The values of minimum direct gaps in the table come from r2SCAN calculations in GPAW 26.7.0 on 10 crystals that contain aluminium. The formula alone fixes the mean atomic mass, so the calculations do not affect it.

| crystal | structure | mean atomic mass (u) | minimum direct gap (eV) |
|---|---|---|---|
| LiAlO2 | R3m | 16.48 | 6.266 |
| AlPO4 | P2_1 | 20.33 | 6.338 |
| NbAlO4 | C2/m | 30.65 | 4.259 |
| CaLaAlO4 | I4mm | 38.57 | 3.899 |
| Sc2AlBiO6 | P-6m2 | 42.19 | 2.250 |
| LuScAlN3 | Imm2 | 48.15 | 1.687 |
| AlInP2 | R3m | 50.94 | 2.087 |
| AlGaBAs3 | P3m1 | 55.38 | 0.555 |
| AlGa7As8 | Pm | 69.65 | 1.112 |
| AlIn5As2P4 | P3m1 | 72.90 | 0.899 |

The table places AlPO4 at the top in minimum direct gap, with 6.338 eV, and AlGaBAs3 at the bottom, with 0.555 eV. A larger minimum direct gap tends to go with a lower mean atomic mass in this set.

AlPO4 and LiAlO2 run against this tendency: AlPO4 has the larger minimum direct gap of the two (6.338 eV against 6.266 eV), yet its mean atomic mass, 20.33 u, is higher than that of LiAlO2, 16.48 u. Splitting the table, we find a mean minimum direct gap of 4.602 eV for the 5 crystals that contain oxygen and of 1.268 eV for all others.

Whether all of these crystals can be made lies beyond what such calculations show, and some are known only on paper.